The table summarizes vdW-DF-C09 results from SIESTA 5.4.2 for the band gap and effective hole mass of 16 crystals of three elements. The structures used here come from a prior relaxation with PBE+D3(BJ). The mean atomic mass in the table requires no calculation, since it follows from the formula.

```
crystal   structure  band gap (eV)  hole mass (mₑ)  mean atomic mass (u)
Sb4Te3S3         Cm           0.52           0.235                  96.6
Mg4AsI5      I4/mmm           0.99           0.573                  80.7
Ga2TeSe       P-6m2           0.35           0.126                  86.5
Sn4Se5S3       P3m1           0.60           0.703                  80.5
WMoS4           R3m           0.79           0.629                  68.0
W4Se7S         P3m1           0.74           0.895                 110.0
WMo3S8         Imm2           0.76           0.691                  60.7
InSb3S6         R3m           0.42           0.739                  67.2
MnReS4          P-1           0.62           1.312                  61.6
ZrPtS4         P2/m           0.51           0.503                  69.1
W2TeSe3       P-3m1           0.38           1.339                 122.0
Ga8TeSe7       P3m1           0.52           0.271                  77.4
Mo2TeSe3       P3m1           0.59           1.118                  92.7
In2SeS         P3m1           0.46           0.151                  85.2
WMo3S8         Pmm2           0.74           0.673                  60.7
Ca4AsI5      I4/mmm           2.02           0.685                  87.0
```

At one end of the range sits W2TeSe3, with an effective hole mass of 1.339 mₑ. At the other end is Ga2TeSe, with 0.126 mₑ. Within this table, the band gap and the effective hole mass show no clear relation to each other.